A computational survey of substitution energy and change in volume per atom in lead-doped crystals

The substitution energy and change in volume per atom of 12 lead-doped crystals were determined by PET-OMat-S calculations in UPET 0.3.1 and are presented below.

```json
[
  {"crystal": "Cr2WP3", "crystal structure": "P-6m2", "defect": "Pb-doped, cell of 24 atoms", "substitution energy (eV)": 6.0, "change in volume (%)": 7.3},
  {"crystal": "Ga3AlN4", "crystal structure": "P-43m", "defect": "Pb-doped, cell of 32 atoms", "substitution energy (eV)": 5.6, "change in volume (%)": 3.7},
  {"crystal": "Zr2HfCN2", "crystal structure": "P3m1", "defect": "Pb-doped, cell of 24 atoms", "substitution energy (eV)": 6.5, "change in volume (%)": 3.6},
  {"crystal": "MnAl12", "crystal structure": "Im-3", "defect": "Pb-doped, cell of 26 atoms", "substitution energy (eV)": 1.7, "change in volume (%)": 3.4},
  {"crystal": "TaWMoN3", "crystal structure": "R3", "defect": "Pb-doped, +0.75% biaxial strain in the (0001) plane, cell of 24 atoms", "substitution energy (eV)": 4.3, "change in volume (%)": 3.1},
  {"crystal": "Ga3InN4", "crystal structure": "P3m1", "defect": "Pb-doped, cell of 32 atoms", "substitution energy (eV)": 3.2, "change in volume (%)": 3.0},
  {"crystal": "Ag2BrCl", "crystal structure": "Imma", "defect": "Pb-doped, cell of 32 atoms", "substitution energy (eV)": -0.5, "change in volume (%)": 2.8},
  {"crystal": "SrAl2Si2", "crystal structure": "P-3m1", "defect": "Pb-doped, cell of 30 atoms", "substitution energy (eV)": 1.3, "change in volume (%)": 2.5},
  {"crystal": "La2CuAgSi2", "crystal structure": "P-6m2", "defect": "Pb-doped, cell of 24 atoms", "substitution energy (eV)": 0.3, "change in volume (%)": 1.7},
  {"crystal": "In4Sb3As", "crystal structure": "P-43m", "defect": "Pb-doped, cell of 32 atoms", "substitution energy (eV)": 0.7, "change in volume (%)": 1.1},
  {"crystal": "In5P3N2", "crystal structure": "R3m", "defect": "Pb-doped, cell of 30 atoms", "substitution energy (eV)": 1.1, "change in volume (%)": 1.0},
  {"crystal": "GaIn2N3", "crystal structure": "P3m1", "defect": "Pb-doped, cell of 36 atoms", "substitution energy (eV)": 1.9, "change in volume (%)": 1.0}
]
```

A higher substitution energy is, for the most part, accompanied by a larger change in volume per atom. This tendency is not without exceptions. Although Pb-doped GaIn2N3 has the higher substitution energy (1.9 eV against -0.5 eV for Pb-doped Ag2BrCl), its change in volume per atom of 1.0 % is smaller than that of Pb-doped Ag2BrCl, 2.8 %. Crystals that contain nitrogen, 6 in number, show a mean substitution energy of 3.8 eV, whereas the others show a mean of 1.6 eV. The highest substitution energy in the table, 6.5 eV, belongs to Pb-doped Zr2HfCN2, and the lowest, -0.5 eV, to Pb-doped Ag2BrCl. Defect energies are reported for neutral defects, with atoms exchanged against the pure elements.